This table gives 13 crystals that contain iron with their degree of spin polarisation near the Fermi level, net spin moment per atom and density of states near the Fermi level, calculated in FLEUR MaX-R8.1 with PBEsol. The input structures are LDA relaxed structures. Mean atomic mass is not a calculated result. It follows from the formula.

```
crystal        structure  mean atomic mass (u)  degree of spin polarisation (%)  net moment per atom (μB)  DOS within 0.2 eV of the Fermi level (states/eV per atom)
Fe4As              Pm-3m                 59.66                            71.21                     1.916                                                       1.14
FeCoIrSi           F-43m                 83.77                            61.28                     1.126                                                       1.11
Fe4N               Pm-3m                 47.48                            15.53                     1.426                                                       1.01
FeO          zinc blende                 35.92                            74.75                     1.966                                                       0.96
MnFe2Ni2Pd3         Pmmm                 75.41                             3.93                     1.306                                                       0.94
Mn2FePd3            Cmmm                 80.83                            40.10                     1.855                                                       0.93
Mn2FeAuO4           Pmmm                 53.34                            45.37                     1.352                                                       0.77
Fe3Pd4Pt          I4/mmm                 98.54                            58.59                     1.357                                                       0.72
FeHO2               Cmcm                 22.21                            97.87                     0.250                                                       0.61
Fe2CoNi2Pd3         Pmmm                 75.91                            53.50                     1.245                                                       0.59
FeHSe2              Pnnm                 53.70                            10.16                     0.190                                                       0.46
Ba2GaFeO4F2       I4/mmm                 50.22                            64.55                     0.432                                                       0.39
SrFeSO2           P4/mmm                 41.50                            41.44                     0.708                                                       0.33
```

The largest net spin moment per atom belongs to FeO (1.966 μB), the smallest net spin moment per atom to FeHSe2 (0.190 μB). A larger net spin moment per atom generally goes with a higher density of states near the Fermi level here, though not in every case. Mn2FePd3 and FeCoIrSi go against this: Mn2FePd3 has the larger net spin moment per atom (1.855 μB against 1.126 μB) but the lower density of states near the Fermi level (0.93 states/eV per atom against 1.11 states/eV per atom).

These calculations do not show whether all of these crystals can be made. Some exist only on paper.